## Fermi velocity and density of states near the Fermi level in a set of crystals that contain tantalum

Using LDA+SOC in FLEUR, the Fermi velocity and density of states near the Fermi level were calculated for 8 crystals that contain tantalum, and these values make up the table below. The geometries were not relaxed as part of these calculations, but had been relaxed beforehand with PBEsol. The column for mean atomic mass follows from the formula alone and is therefore not a calculated result.

```
crystal	structure	mean Fermi velocity (×10⁵ m/s)	mean atomic mass (u)	DOS within 0.2 eV of the Fermi level (states/eV per atom)
TaSi2	I4/mmm	7.28	79.0	0.3
TaB2	P6/mmm	8.65	67.5	0.3
TaW2	I4/mmm	7.79	182.9	0.4
ZrTaN2	P-3m1	4.84	75.0	0.4
TaW2	CdI2 type	7.68	182.9	0.4
HfTaN2	P-3m1	4.74	96.9	0.4
TiTaN2	P-3m1	3.42	64.2	0.6
TaAgRu2	Heusler	3.02	122.7	1.3
```

The two ends of the range of Fermi velocity are TaB2, with the highest Fermi velocity of 8.65 ×10⁵ m/s, and TaAgRu2, with the lowest Fermi velocity of 3.02 ×10⁵ m/s. Crystals with a higher density of states near the Fermi level tend to have a lower Fermi velocity, although this is a general tendency and not a strict rule. When TaW2 (I4/mmm) and TaSi2 are compared, the tendency is reversed: TaW2 (I4/mmm) has the higher density of states near the Fermi level, 0.4 states/eV per atom against 0.3 states/eV per atom, yet its Fermi velocity is higher, 7.79 ×10⁵ m/s against 7.28 ×10⁵ m/s. Taking only the 3 crystals that contain nitrogen, the mean Fermi velocity is 4.33 ×10⁵ m/s, while for the remaining crystals it is 6.88 ×10⁵ m/s.